Computed volume per atom, density and formation energy of crystals of space group P6_3/mmc

I ran PBEsol calculations in VASP 6.6.1 for 11 crystals of space group P6_3/mmc, and the table collects the resulting volume per atom, density and formation energy. The mean atomic mass column comes from the chemical formula alone, not from the calculations.

| crystal | volume per atom (Å³) | mean atomic mass (u) | density (g/cm³) | formation energy (eV/atom) |
|---|---|---|---|---|
| Na3As | 24.634 | 36 | 2.425 | −0.40 |
| BaMnS3 | 20.779 | 58 | 4.610 | −1.26 |
| KAgO | 18.517 | 54 | 4.872 | −0.51 |
| SiGe2 | 17.100 | 58 | 5.611 | 0.34 |
| LaSiGe | 22.105 | 80 | 6.000 | −0.68 |
| TiZn2 | 14.401 | 60 | 6.866 | −0.19 |
| ScReC2 | 10.578 | 64 | 10.015 | −0.41 |
| OsSi | 17.199 | 109 | 10.539 | 0.45 |
| InWN2 | 12.243 | 82 | 11.077 | −0.14 |
| Ta3CN2 | 10.915 | 97 | 14.779 | −0.86 |
| Pt2Si | 14.588 | 139 | 15.870 | −0.49 |

In this table there is no clear relation between the volume per atom and the formation energy. If you take only the 4 crystals that contain silicon, their mean formation energy is −0.10 eV/atom. For the others it is −0.54 eV/atom.